Using UPET 0.3.1 at the PET-OMat-S level, we computed the minimum optical phonon frequency, density, lattice parameter a and maximum zone-centre phonon frequency without LO shift of 14 crystals with the fluorite structure. The table collects these results.

```json
[
  {"crystal": "NiAs2", "min. optical phonon at Γ (cm⁻¹)": 153.69, "density (g/cm³)": 6.80, "a (Å)": 5.88, "max. phonon at Γ, no LO shift (cm⁻¹)": 163.4},
  {"crystal": "SrCl2", "min. optical phonon at Γ (cm⁻¹)": 126.77, "density (g/cm³)": 3.01, "a (Å)": 7.05, "max. phonon at Γ, no LO shift (cm⁻¹)": 170.6},
  {"crystal": "CoSi2", "min. optical phonon at Γ (cm⁻¹)": 318.49, "density (g/cm³)": 4.97, "a (Å)": 5.36, "max. phonon at Γ, no LO shift (cm⁻¹)": 341.9},
  {"crystal": "TaAl2", "min. optical phonon at Γ (cm⁻¹)": 242.53, "density (g/cm³)": 6.31, "a (Å)": 6.28, "max. phonon at Γ, no LO shift (cm⁻¹)": 248.3},
  {"crystal": "PbF2", "min. optical phonon at Γ (cm⁻¹)": 95.86, "density (g/cm³)": 7.56, "a (Å)": 5.99, "max. phonon at Γ, no LO shift (cm⁻¹)": 236.7},
  {"crystal": "CuSn2", "min. optical phonon at Γ (cm⁻¹)": 99.33, "density (g/cm³)": 7.29, "a (Å)": 6.50, "max. phonon at Γ, no LO shift (cm⁻¹)": 122.8},
  {"crystal": "AuSn2", "min. optical phonon at Γ (cm⁻¹)": 92.19, "density (g/cm³)": 9.23, "a (Å)": 6.79, "max. phonon at Γ, no LO shift (cm⁻¹)": 93.7},
  {"crystal": "LuN2", "min. optical phonon at Γ (cm⁻¹)": 309.65, "density (g/cm³)": 8.77, "a (Å)": 5.36, "max. phonon at Γ, no LO shift (cm⁻¹)": 395.9},
  {"crystal": "IrSn2", "min. optical phonon at Γ (cm⁻¹)": 134.59, "density (g/cm³)": 10.72, "a (Å)": 6.43, "max. phonon at Γ, no LO shift (cm⁻¹)": 139.3},
  {"crystal": "TiSi2", "min. optical phonon at Γ (cm⁻¹)": 235.95, "density (g/cm³)": 3.30, "a (Å)": 5.94, "max. phonon at Γ, no LO shift (cm⁻¹)": 308.0},
  {"crystal": "CaF2", "min. optical phonon at Γ (cm⁻¹)": 234.91, "density (g/cm³)": 3.09, "a (Å)": 5.52, "max. phonon at Γ, no LO shift (cm⁻¹)": 306.1},
  {"crystal": "CoCu2", "min. optical phonon at Γ (cm⁻¹)": 169.20, "density (g/cm³)": 7.44, "a (Å)": 5.50, "max. phonon at Γ, no LO shift (cm⁻¹)": 249.7},
  {"crystal": "CuRu2", "min. optical phonon at Γ (cm⁻¹)": 108.89, "density (g/cm³)": 9.82, "a (Å)": 5.64, "max. phonon at Γ, no LO shift (cm⁻¹)": 290.9},
  {"crystal": "NbH2", "min. optical phonon at Γ (cm⁻¹)": 1083.58, "density (g/cm³)": 6.57, "a (Å)": 4.58, "max. phonon at Γ, no LO shift (cm⁻¹)": 1284.0}
]
```

The lattice parameter a ranges from 4.58 Å for NbH2 to 7.05 Å for SrCl2. In most cases, the crystal with the larger lattice parameter a has the lower maximum zone-centre phonon frequency without LO shift. The tendency does not hold for TaAl2 and NiAs2. The lattice parameter a of TaAl2 is larger, 6.28 Å against 5.88 Å, but its maximum zone-centre phonon frequency without LO shift, 248.3 cm⁻¹, is higher than that of NiAs2, 163.4 cm⁻¹. A second exception is TiSi2 compared with CoCu2: the lattice parameter a of TiSi2 is larger (5.94 Å against 5.50 Å), yet its maximum zone-centre phonon frequency without LO shift is higher (308.0 cm⁻¹ against 249.7 cm⁻¹). The 3 crystals that contain tin have a mean lattice parameter a of 6.57 Å, the others one of 5.74 Å.